### A look at the elastic constant C12, volume per atom and density of crystals of two elements

For this comparison I took 13 crystals of two elements and calculated their elastic constant C12, volume per atom and density with rVV10, using Quantum ESPRESSO.

```
crystal    structure  C12 (GPa)  volume per atom (Å³)  density (g/cm³)
BP          P6_3/mmc     103.21                 16.55            2.096
BN               R3m     181.85                  9.05            2.276
GaP         P6_3/mmc      82.46                 25.28            3.307
GeS2        P4_2/nmc       1.29                 22.55            3.357
MgO        rock salt      91.83                  9.61            3.481
ScN        rock salt     104.25                 11.61            4.218
LaMg       CsCl type      30.16                 31.04            4.365
CdS      zinc blende      50.73                 26.01            4.612
MoS2        P6_3/mmc      54.56                 18.49            4.791
ZrSi       rock salt      35.36                 19.97            4.960
ZrAs       rock salt      32.93                 20.97            6.577
LaIn       CsCl type      45.11                 31.23            6.745
AlRh       CsCl type     142.22                 13.81            7.807
```

BN has the highest elastic constant C12 here (181.85 GPa), while GeS2 sits at the other end with 1.29 GPa. Crystals with a higher elastic constant C12 mostly turn out to have a smaller volume per atom. The tendency does not hold for LaIn compared with GeS2. Although the elastic constant C12 of LaIn is higher (45.11 GPa against 1.29 GPa), its volume per atom, 31.23 Å³, is larger than the 22.55 Å³ of GeS2. If I separate the 3 crystals that contain sulfur from the others, their mean elastic constant C12 comes to 35.53 GPa, compared with 84.94 GPa.